This table gives calculated band gaps for 10 crystals that contain oxygen. The method is r2SCAN, and the program is VASP. Mean atomic masses are given by the formula of each crystal and are not results of the calculations.

```
crystal,structure,band gap (eV),mean atomic mass (u)
CaMg3O4,Pm-3m,4.391,22.1
VO,rock salt,0.000,33.5
Sr2LiReO6,P4/mmm,0.289,46.4
BaSr2Nb3O9,P4/mmm,0.000,49.0
ZrTiO4,Pmma,2.469,33.8
La2PdO4,I4/mmm,0.000,64.0
Si2SbAs3O14,P3,3.236,31.3
TiVPb2O6,P4/mmm,0.000,60.9
Li2NbVO6,P4/m,1.008,25.4
ZrTi2GeO8,I-42m,3.129,32.3
```

As a rule, though not without exceptions, a larger band gap goes with a lower mean atomic mass in this table. Sr2LiReO6 and VO go against the tendency. With 0.289 eV against 0.000 eV, the band gap of Sr2LiReO6 is larger, while its mean atomic mass, 46.4 u, is higher than that of VO, 33.5 u. Another exception: ZrTi2GeO8 has a larger band gap than Li2NbVO6 (3.129 eV against 1.008 eV), yet its mean atomic mass is higher, 32.3 u compared with 25.4 u. For the band gap, the mean is 0.336 eV over the 3 crystals that contain vanadium and 1.931 eV over all others.